### Exercise: defect formation energy and maximum atomic spin moment for point defects in crystals that contain gallium

The table holds calculated defect formation energy and maximum atomic spin moment for 12 point defects in crystals that contain gallium. The method was r2SCAN, and the program was the unnamed code.

```
crystal     crystal structure                                                    defect  defect formation energy (eV)  max. spin moment of an atom (μB)
GaIn5Se6                    –  Ga-on-Se antisite (site 5 of 6), sheet, cell of 36 atoms                         3.309                             0.123
GaCuW2O8                   P2                 W vacancy (6-fold site), cell of 23 atoms                        12.206                             0.866
Sc3Al2GaN6                 R3                 N vacancy (site 2 of 4), cell of 23 atoms                         4.613                             0.076
AlGaIn2N4                P3m1                In vacancy (site 1 of 2), cell of 31 atoms                         6.021                             0.650
Ga4P3N                  P-4m2                          P interstitial, cell of 33 atoms                         1.302                             0.101
AlGaO3                    R32                              Ga vacancy, cell of 39 atoms                         9.435                             0.552
Al3GaO6                    R3                Al vacancy (site 3 of 3), cell of 69 atoms                        13.050                             0.504
Sc3Ga2InN6                 Cm                Sc vacancy (site 2 of 3), cell of 23 atoms                         9.115                             0.529
GaInS3                    R3c                              Ga vacancy, cell of 39 atoms                         4.872                             0.208
GaP                      R-3m                          P interstitial, cell of 29 atoms                         3.968                             0.164
GaCuO2               P6_3/mmc                              Cu vacancy, cell of 31 atoms                         1.171                             0.157
GaInO3                    R-3                              In vacancy, cell of 39 atoms                         8.686                             0.631
```

Of all the crystals, the W vacancy in GaCuW2O8 has the largest maximum atomic spin moment. It is 0.866 μB. At the other end stands the N vacancy in Sc3Al2GaN6, with 0.076 μB. Sort the crystals by maximum atomic spin moment. The defect formation energy then mostly grows as well. So a larger maximum atomic spin moment tends to mean a higher defect formation energy. Not every pair follows the trend. Take the In vacancy in AlGaIn2N4 and the Al vacancy in Al3GaO6, with a maximum atomic spin moment of 0.650 μB and 0.504 μB. The defect formation energy values are 6.021 eV and 13.050 eV. So the defect formation energy of the In vacancy in AlGaIn2N4 is lower, against the trend. The tendency fails for the Cu vacancy in GaCuO2 and the N vacancy in Sc3Al2GaN6 too. For the Cu vacancy in GaCuO2, the maximum atomic spin moment is 0.157 μB. For the N vacancy in Sc3Al2GaN6, it is 0.076 μB. So the Cu vacancy in GaCuO2 has the larger maximum atomic spin moment. But the defect formation energy of the Cu vacancy in GaCuO2 is 1.171 eV, and that of the N vacancy in Sc3Al2GaN6 is 4.613 eV. The defect formation energy of the Cu vacancy in GaCuO2 is therefore lower. On average, the maximum atomic spin moment is 0.542 μB for the crystals that contain oxygen, of which there are 5. It is 0.264 μB for the rest.